# The surface energy, work function and maximum atomic spin moment of films with (010) faces

For 12 films with (010) faces I calculated the surface energy, work function and maximum atomic spin moment with PBE, running the calculations in Quantum ESPRESSO. The results are in the table that follows.

| crystal | crystal structure | film | surface energy (J/m²) | work function (eV) | max. spin moment of an atom (μB) |
|---|---|---|---|---|---|
| FeCoB(010) | Ima2 | 7.6 Å | 3.090 | 3.8 | 2.6 |
| FeCoB2(010) | Pmc2_1 | 7.9 Å | 2.944 | 4.6 | 2.2 |
| Fe2CoNi(010) | Cm | 7.5 Å | 2.326 | 4.2 | 2.9 |
| FeCo(010) | Cmmm | 12.1 Å | 2.278 | 4.9 | 2.9 |
| CoNiCu(010) | Imm2 | 5.4 Å | 2.092 | 4.8 | 1.9 |
| MnIrSi(010) | Pnma | 3.9 Å | 2.085 | 4.6 | 3.8 |
| Zr2VCoH6(010) | Amm2 | 3.6 Å | 1.397 | 3.4 | 0.8 |
| CrAs(010) | Pnma | 5.4 Å | 1.327 | 4.6 | 2.9 |
| CoNiCuSn(010) | P2_1/m | 4.3 Å | 1.092 | 4.5 | 1.7 |
| Ti2CrN3(010) | Immm | 4.2 Å | 1.077 | 3.4 | 2.2 |
| CrFeTe2(010) | Imm2 | 17.1 Å | 0.616 | 4.6 | 3.5 |
| TiCrO4(010) | Cmmm | 13.0 Å | 0.370 | 6.0 | 1.8 |

The largest maximum atomic spin moment in the table belongs to MnIrSi(010), at 3.8 μB, and the smallest to Zr2VCoH6(010), at 0.8 μB. There is no clear tendency linking the work functions and the maximum atomic spin moments of these crystals.